We calculated the distance to the site's neighbours and change in volume per atom of 16 point defects in crystals that contain selenium with LDA in VASP and give the results in the table.

\begin{tabular}{lrrrr}
\hline
crystal & crystal structure & defect & mean distance to neighbours (Å) & change in volume (\%) \\
\hline
Mg6SeS5 & P3m1 & Sb-doped, cell of 48 atoms & 2.707 & 1.01 \\
ZnCdSe2 & P3m1 & S-doped, cell of 36 atoms & 2.402 & -0.76 \\
Zn2CdSe3 & P3m1 & Bi-doped, cell of 24 atoms & 2.715 & 2.05 \\
Mo2TeSe2S & P3m1 & 12.5\% As & 2.498 & -1.10 \\
ZrSn2SeS5 & P3m1 & 20\% As & 2.799 & 0.81 \\
WSe2 & P6\_3/mmc & Sn-doped, cell of 24 atoms & 2.906 & 1.57 \\
LaSe & rock salt & P-doped, cell of 32 atoms & 2.917 & -0.07 \\
Mg6ZnCdSe8 & Cmmm & Cu-doped, cell of 32 atoms & 2.628 & -0.67 \\
WSeS & P-3m1 & 25\% P & 2.417 & -2.79 \\
Cd4Te2SeS & Pmm2 & 25\% Ag & 2.614 & -3.85 \\
MoSe2 & P6\_3/mmc & 25\% La & 2.904 & 7.72 \\
MoSeS & P-3m1 & 12.5\% N, −3\% biaxial strain in the (0001) plane & 1.968 & -1.10 \\
LaY3Se4 & Pm-3m & Lu-doped, cell of 32 atoms & 2.750 & -1.73 \\
Cd4Se3S & Cm & 16.7\% As & 2.553 & -0.45 \\
Cd8Se7S & Pm & 14.3\% As & 2.588 & -0.44 \\
Mg3SeS2 & C2/m & As-doped, +2\% biaxial strain in the (11-20) plane, cell of 24 atoms & 2.657 & 0.14 \\
\hline
\end{tabular}

The distance to the site's neighbours and the change in volume per atom tend to go together. A larger distance to the site's neighbours usually comes with a larger change in volume per atom. One case against the tendency: Lu-doped LaY3Se4 has a distance to the site's neighbours of 2.750 Å and Cd8Se7S with 14.3% As one of 2.588 Å, but the change in volume per atom of Lu-doped LaY3Se4 (-1.73 %) is smaller than that of Cd8Se7S with 14.3% As (-0.44 %). A further case is P-doped LaSe compared with Bi-doped Zn2CdSe3. Although P-doped LaSe has the larger distance to the site's neighbours of the two, at 2.917 Å against 2.715 Å, it shows the smaller change in volume per atom, -0.07 % against 2.05 %. The 9 crystals that contain sulfur have a mean distance to the site's neighbours of 2.533 Å, the others one of 2.746 Å.